## Table of density and formation energy, crystals of three elements

Below are density and formation energy of 9 crystals of three elements. The values come from PBEsol calculations run in VASP.

| crystal | structure | density (g/cm³) | formation energy (eV/atom) |
|---|---|---|---|
| HfNb2N3 | P4/mmm | 10.4 | -1.47 |
| PdIrRe6 | P-6m2 | 20.4 | -0.16 |
| Mg3Sn2O7 | Cmc2_1 | 5.3 | -2.25 |
| LiAsSe2 | P4/mmm | 5.2 | -0.49 |
| MgNi3B | Pm-3m | 6.3 | -0.27 |
| Si8SnC | R3m | 3.1 | 0.28 |
| Zr3TiN4 | Pm-3m | 6.9 | -1.91 |
| Al4AsN3 | P3m1 | 3.5 | -0.99 |
| Sc4Bi3Sb | Pm-3m | 7.5 | -0.79 |

The highest formation energy in the table belongs to Si8SnC (0.28 eV/atom), the lowest to Mg3Sn2O7 (-2.25 eV/atom). Sorting by density gives no recognisable pattern in formation energy. The 3 crystals that contain nitrogen have a mean formation energy of -1.46 eV/atom. The others average -0.61 eV/atom. Compare Mg3Sn2O7 and LiAsSe2: density nearly equal at 5.3 g/cm³ and 5.2 g/cm³, formation energy well apart at -2.25 eV/atom and -0.49 eV/atom.